# Density and mean nearest-neighbour distance in crystals of space group P-62m

Here we compare 17 crystals of space group P-62m. We calculate their density and mean nearest-neighbour distance with LDA, using SIESTA.

| crystal | density (g/cm³) | mean nearest-neighbour distance (Å) |
|---|---|---|
| HfRuB | 12.890 | 2.3727 |
| HfCoB | 12.315 | 2.2839 |
| NbFeB | 8.394 | 2.2412 |
| NbMnB | 8.235 | 2.2513 |
| ScRuP | 6.826 | 2.4957 |
| YAlPd | 6.535 | 2.7283 |
| Al2Pd | 6.070 | 2.5809 |
| YAlNi | 5.670 | 2.6346 |
| TiO | 5.376 | 1.9866 |
| Al2Ni | 4.886 | 2.4585 |
| NaLi2Te3 | 4.410 | 2.9451 |
| Mg2SnF6 | 3.957 | 2.0375 |
| Mg4AsBr5 | 3.463 | 2.5912 |
| NaSrP | 3.283 | 2.9535 |
| InB5P6 | 2.921 | 1.9176 |
| ScB5P6 | 2.656 | 1.9331 |
| AlB5P6 | 2.260 | 1.9005 |

Here the density gives no clear guide to the mean nearest-neighbour distance. The density is highest for HfRuB and lowest for AlB5P6: 12.890 g/cm³ against 2.260 g/cm³. The mean density comes to 3.589 g/cm³ for the 5 crystals that contain phosphorus, against 6.850 g/cm³ for the rest.